**Calculated maximum shift of a host atom, outward shift of the neighbours and defect formation energy of point defects in crystals that contain tantalum**

The table below gives the maximum shift of a host atom, outward shift of the neighbours and defect formation energy of 14 point defects in crystals that contain tantalum, as calculated with MACE-MPA-0 in MACE 0.3.16.

```
crystal,crystal structure,defect,max. shift of a host atom (Å),mean outward shift of neighbours (Å),defect formation energy (eV)
Ta3Nb2C5,C2/m,"Ta-on-Nb antisite, cell of 30 atoms",0.023,-0.02,-0.167
HfTa2C3,P-3m1,"Ta-on-Hf antisite, cell of 24 atoms",0.029,-0.03,0.937
YTaW4,F-43m,"Ta-on-W antisite, cell of 24 atoms",0.029,0.02,0.268
TaWN2,Imm2,"W-on-Ta antisite, cell of 32 atoms",0.034,-0.02,1.812
HfTaAlC,P-3m1,"Al-on-Ta antisite, cell of 32 atoms",0.038,-0.01,1.945
TaWSi4,C2/m,"W vacancy, cell of 35 atoms",0.040,-0.02,2.943
TaVC2,P4/mmm,"V-on-Ta antisite, cell of 32 atoms",0.044,-0.04,0.753
TaNb2AlW4,P4/mmm,"W-on-Al antisite, cell of 32 atoms",0.046,-0.05,-0.816
Ba2TiTaO6,P4/mmm,"O vacancy (next to 1 Ta and 1 Ti), cell of 29 atoms",0.074,0.04,6.441
Ba2TaSnO6,P4/mmm,"Ba vacancy (site 2 of 3), cell of 39 atoms",0.083,0.03,1.635
NaLiTa2O6,R3,"Ta-on-Li antisite, cell of 40 atoms",0.251,-0.10,3.707
TaGa2SbO8,Cmmm,"O vacancy (next to 1 Ga, 1 Sb and 1 Ta), cell of 23 atoms",0.315,0.06,3.534
Y2TaNbO8,P2,"Ta-on-Y antisite (site 2 of 2), cell of 24 atoms",0.403,-0.09,4.449
BaTaSbO6,P312,"O vacancy, cell of 26 atoms",0.546,0.14,3.625
```

Of the crystals in the table, the O vacancy in BaTaSbO6 has the largest maximum shift of a host atom, at 0.546 Å, and the Ta-on-Nb antisite in Ta3Nb2C5 the smallest, at 0.023 Å. In general, a higher defect formation energy is accompanied by a larger maximum shift of a host atom, though the relation is not strict. An exception is found in the Ta-on-Hf antisite in HfTa2C3 and the W-on-Al antisite in TaNb2AlW4. The defect formation energy of the Ta-on-Hf antisite in HfTa2C3 is higher (0.937 eV against −0.816 eV), but its maximum shift of a host atom, at 0.029 Å, is smaller than that of the W-on-Al antisite in TaNb2AlW4, at 0.046 Å.

The energies given here are for neutral defects and assume exchange of atoms with the pure elements.